For 9 crystals that contain chlorine, the table gives the formation energy, density and mean nearest-neighbour distance as calculated with SevenNet-l3i5+D3(BJ) in SevenNet. Unlike the other columns, the mean atomic mass is taken from the formula, not from the calculations.

| crystal | structure | mean atomic mass (u) | formation energy (eV/atom) | density (g/cm³) | mean nearest-neighbour distance (Å) |
|---|---|---|---|---|---|
| CuAgCl2 | P3m1 | 60.6 | −0.410 | 4.62 | 2.35 |
| AlCuNCl | P3m1 | 35.0 | −0.812 | 4.25 | 2.01 |
| AgBiCl4 | C2/m | 76.4 | −0.874 | 4.63 | 2.73 |
| ScBe2N2Cl | P-6m2 | 21.1 | −1.263 | 3.46 | 1.91 |
| ScTaCl8 | P2 | 51.0 | −1.717 | 3.18 | 2.34 |
| ZrCl4 | P2/c | 46.6 | −1.897 | 2.80 | 2.41 |
| Cs2NaLaBr5Cl | I4mm | 86.3 | −2.126 | 3.82 | 3.05 |
| Cs2NaLaCl6 | Fm-3m | 64.0 | −2.309 | 3.22 | 2.96 |
| BaSr3Cl4F4 | I4mm | 51.5 | −3.416 | 4.12 | 2.71 |

The mean nearest-neighbour distance ranges from 1.91 Å for ScBe2N2Cl to 3.05 Å for Cs2NaLaBr5Cl. In most cases, where the mean nearest-neighbour distance is larger, the mean atomic mass is higher too. The tendency does not hold for ZrCl4 and CuAgCl2. Although ZrCl4 has a larger mean nearest-neighbour distance (2.41 Å, compared with 2.35 Å), its mean atomic mass is lower: 46.6 u against 60.6 u.

Not all of the crystals considered here are known to be obtainable, since calculations of this kind cannot decide the question, and some exist only on paper.